### Table of densities of states near the Fermi level for crystals of space group I-4m2 that contain phosphorus

This table covers densities of states near the Fermi level for 7 crystals of space group I-4m2 that contain phosphorus. The numbers come from calculations. They were run in GPAW with PBE. Before these calculations, the structures were relaxed. The method for that step was PBEsol. The mean atomic mass comes straight from the chemical formula. It is not part of the calculations.

| crystal | DOS within 0.2 eV of the Fermi level (states/eV per atom) | mean atomic mass (u) |
|---|---|---|
| Ga2InBi2P | 0.132 | 117 |
| BaNiAgP2 | 0.632 | 73 |
| CaNiAuP2 | 0.277 | 72 |
| SrNiAgP2 | 0.299 | 63 |
| CaNiCuP2 | 0.255 | 45 |
| CaMnFeP2 | 0.847 | 43 |
| CaLiNiP2 | 0.259 | 34 |

Sort the crystals by density of states near the Fermi level. The mean atomic mass then shows no clear order.